Below are calculated values of the band gap and volume per atom for 7 crystals of space group P6_3mc. The method is PBEsol, and the program is SIESTA.

| crystal | band gap (eV) | volume per atom (Å³) |
|---|---|---|
| Cd4Te3Se | 0.668 | 33.165 |
| Li6ZnS4 | 2.928 | 15.998 |
| VGaC2 | 0.374 | 12.057 |
| K6ZnS4 | 2.173 | 28.177 |
| AgPbN | 0.000 | 17.600 |
| Na6ZnS4 | 2.189 | 21.428 |
| AgSnN | 0.000 | 16.153 |

Consider Li6ZnS4 2.928 eV, Na6ZnS4 2.189 eV, K6ZnS4 2.173 eV. Only one element changes, going down its group. The band gap drops each time. In this table, the band gap and the volume per atom show no clear relation. The 3 crystals that contain sulfur have a mean band gap of 2.430 eV. For the others, the mean is 0.261 eV.

With PBEsol, band gaps usually come out smaller than in measurement.